So what we're looking at is effective electron mass and density for 15 crystals of space group R3m, all calculated with PBEsol+D3(BJ) in SIESTA.

| crystal | electron mass (mₑ) | density (g/cm³) |
|---|---|---|
| GaInSe2 | 0.06 | 5.562 |
| Mg3BeHg3Te7 | 0.07 | 5.923 |
| In2SeS | 0.08 | 5.301 |
| GaIn3P4 | 0.09 | 4.695 |
| Al2SbAs | 0.11 | 4.060 |
| MgCd3Se2S2 | 0.12 | 4.763 |
| Mg3BeHg3S7 | 0.14 | 4.861 |
| Zn5Se2S3 | 0.15 | 4.862 |
| Ga5As2P3 | 0.19 | 4.689 |
| InBSbP | 0.30 | 5.434 |
| Al5SbAs4 | 0.31 | 3.871 |
| Al5As2P3 | 0.31 | 2.962 |
| GaS | 0.39 | 4.128 |
| Al2SeS | 0.42 | 3.067 |
| Ca3AsPO8 | 0.49 | 3.884 |

If you sort by effective electron mass, the density mostly goes down, so a larger effective electron mass tends to come with a lower density. If you compare InBSbP with GaIn3P4, it goes against the trend. InBSbP has the larger effective electron mass (0.30 mₑ against 0.09 mₑ), and still its density (5.434 g/cm³) is higher than that of GaIn3P4 (4.695 g/cm³).

Among these crystals, Mg3BeHg3Te7 has the highest density, 5.923 g/cm³, while Al5As2P3 has the lowest, 2.962 g/cm³. The 4 crystals that contain aluminium have a mean density of 3.490 g/cm³, and the rest have one of 4.918 g/cm³.